**Calculated surface energy and mean nearest-neighbour distance for films that contain molybdenum**

The following 17 films that contain molybdenum were calculated with PET-OMat-S. The program was UPET. The table shows their surface energy and mean nearest-neighbour distance.

| crystal | crystal structure | film | surface energy (J/m²) | mean nearest-neighbour distance (Å) |
|---|---|---|---|---|
| ZrMoTe8(100) | P422 | 6.6 Å | 0.082 | 2.814 |
| Ta2NbWMo2(010) | Cmm2 | 9.2 Å | 2.510 | 2.729 |
| TaW2Mo2(100) | C2/m | 19.4 Å | 3.417 | 2.691 |
| TiNb2Mo3(110) | P4/mmm | 9.0 Å | 2.309 | 2.687 |
| W5Mo(010) | Cmmm | 6.8 Å | 3.142 | 2.686 |
| WMo2(001) | Fmmm | 6.6 Å | 2.828 | 2.679 |
| TiMo4(110) | I4/m | 15.0 Å | 3.073 | 2.639 |
| NbW2Mo2(010) | Fmm2 | 4.5 Å | 2.735 | 2.599 |
| CoNiCuMo(100) | I-4m2 | 5.4 Å | 2.430 | 2.466 |
| CoMo2(101) | I4/mcm | 3.7 Å | 2.805 | 2.364 |
| ZrMoCN(11-20) | P3m1 | 9.0 Å | 2.220 | 2.120 |
| MoN(11-20) | WC type | 7.2 Å | 1.730 | 2.119 |
| MoC(11-20) | WC type | 5.8 Å | 3.393 | 2.083 |
| Ti5MoN6(100) | C2/m | 8.9 Å | 2.398 | 2.058 |
| WMoC(11-20) | R3m | 6.0 Å | 2.978 | 2.046 |
| CrMoCN(11-20) | P3m1 | 5.6 Å | 1.998 | 1.942 |
| MoB4(110) | Immm | 5.1 Å | 1.687 | 1.797 |

- The mean nearest-neighbour distance spans a range from 1.797 Å for MoB4(110) to 2.814 Å for ZrMoTe8(100).
- In this table, the mean nearest-neighbour distance and the surface energy show no clear relation.
- In mean nearest-neighbour distance, MoN(11-20) and MoC(11-20) are nearly alike, at 2.119 Å and 2.083 Å. In surface energy they differ clearly, at 1.730 J/m² and 3.393 J/m².